# Computed band gap and effective hole mass of selected crystals of three elements

For 7 crystals of three elements, the band gap and effective hole mass were calculated with LDA using SIESTA 5.4.2. The results are given in the table. The mean atomic mass in the table is determined by the composition alone and is not an output of the calculations.

| crystal | structure | mean atomic mass (u) | band gap (eV) | hole mass (mₑ) |
|---|---|---|---|---|
| Zn5Te4Se | R3m | 92 | 0.816 | 0.2 |
| SiSn3S8 | R-3m | 53 | 0.554 | 0.7 |
| HfSnO4 | Cmmm | 60 | 2.103 | 1.6 |
| SrZn2P2 | P-3m1 | 56 | 0.738 | 0.2 |
| Al4As3P | Amm2 | 45 | 1.215 | 0.3 |
| MgPbF4 | P4/mmm | 51 | 3.491 | 1.8 |
| Cd5HgTe6 | P3m1 | 127 | 0.442 | 0.1 |

The largest band gap in the table is found for MgPbF4, with 3.491 eV. The smallest band gap is that of Cd5HgTe6, with 0.442 eV. A larger effective hole mass is mostly accompanied by a larger band gap in this table. Compared with Zn5Te4Se, SiSn3S8 has a larger effective hole mass (0.7 mₑ against 0.2 mₑ) and nevertheless a smaller band gap (0.554 eV against 0.816 eV). The band gaps obtained with LDA tend to fall below the measured ones.